This page collects calculated values of electron affinity, ionisation energy and band gap for 7 films with (010) faces. All calculations were carried out in SIESTA with optB88-vdW. All calculations start from structures relaxed with PBEsol.

\begin{tabular}{lrrrrr}
\hline
crystal & crystal structure & film & electron affinity (eV) & ionisation energy (eV) & band gap (eV) \\
\hline
SiGeO4(010) & Cmmm & 6.1 Å & 5.77 & 8.18 & 2.414 \\
InBiS3(010) & P2\_1/m & 3.9 Å & 3.86 & 5.95 & 2.090 \\
CsPbBr3(010) & Pnma & 9.1 Å & 2.61 & 5.82 & 3.202 \\
AlGa2In2P5(010) & Imm2 & 4.0 Å & 3.74 & 5.43 & 1.695 \\
TlSn2SbO6(010) & Amm2 & 8.6 Å & 3.88 & 5.37 & 1.492 \\
AlBN2(010) & Cm & 4.0 Å & 3.93 & 4.97 & 1.038 \\
HfO2(010) & P2\_1/c & 10.3 Å & 1.72 & 3.77 & 2.049 \\
\hline
\end{tabular}

Taken as a whole, the entries with a higher ionisation energy also show a larger band gap in most cases. TlSn2SbO6(010) and HfO2(010) run counter to this tendency. TlSn2SbO6(010) has the higher ionisation energy of the two, 5.37 eV against 3.77 eV, but a smaller band gap, 1.492 eV against 2.049 eV. The band gap is largest for CsPbBr3(010) and smallest for AlBN2(010), with values of 3.202 eV and 1.038 eV respectively.